# Crystals that contain cobalt: maximum atomic spin moment, density and volume per atom

For 14 crystals that contain cobalt, the table gives the maximum atomic spin moment, density and volume per atom that VASP yields at the PBEsol level.

```
crystal	structure	max. spin moment of an atom (μB)	density (g/cm³)	volume per atom (Å³)
CoNi2Ru	F-43m	1.7	10.105	11.396
Co4PdPt3	Pmmm	1.8	14.978	12.852
Co4Ag	C2	1.7	9.694	11.771
Fe7Co	Cmmm	2.4	8.600	10.858
Co6NiRh	Pm	1.7	9.815	10.896
TaCo4Ir2W	Amm2	0.2	16.283	12.556
Ca2CoAg	P4/mmm	0.9	4.803	21.346
Fe2CoPtB2	Cm	2.2	11.165	9.601
TiCo2Cu	P3m1	1.6	8.031	11.852
ZnCo2Ni	P4/mmm	1.5	9.149	10.978
Ca4CoNiO6	C2/m	1.2	4.321	11.975
ZnCoO2	R-3m	2.5	6.899	9.406
NbCoNiRu	Pmmm	0.7	10.253	12.616
Co5Rh	C2/m	1.7	9.958	11.049
```

Crystals with a larger maximum atomic spin moment mostly have a smaller volume per atom. An exception is Co4PdPt3, whose maximum atomic spin moment of 1.8 μB is larger than that of ZnCo2Ni (1.5 μB), while its volume per atom, 12.852 Å³, is larger than that of ZnCo2Ni, 10.978 Å³. The table places ZnCoO2 at the top in maximum atomic spin moment, with 2.5 μB, and TaCo4Ir2W at the bottom, with 0.2 μB.